Crystals of space group I-42d that contain sulfur: lattice parameter a and formation energy

The table covers 6 crystals of space group I-42d that contain sulfur. Its columns give the lattice parameter a and formation energy, computed with PET-OMAD-S+D3(BJ) in UPET 0.3.1.

| crystal | a (Å) | formation energy (eV/atom) |
|---|---|---|
| CuInS2 | 5.422 | -0.5525 |
| AgGaS2 | 5.608 | -0.5725 |
| SiS2 | 5.255 | -0.7740 |
| AlCuS2 | 5.207 | -0.8819 |
| Be2SeS | 4.935 | -0.9721 |
| MgCdS2 | 5.670 | -1.0819 |

The lattice parameter a ranges from 4.935 Å for Be2SeS to 5.670 Å for MgCdS2. There is no clear link between formation energy and lattice parameter a in this table.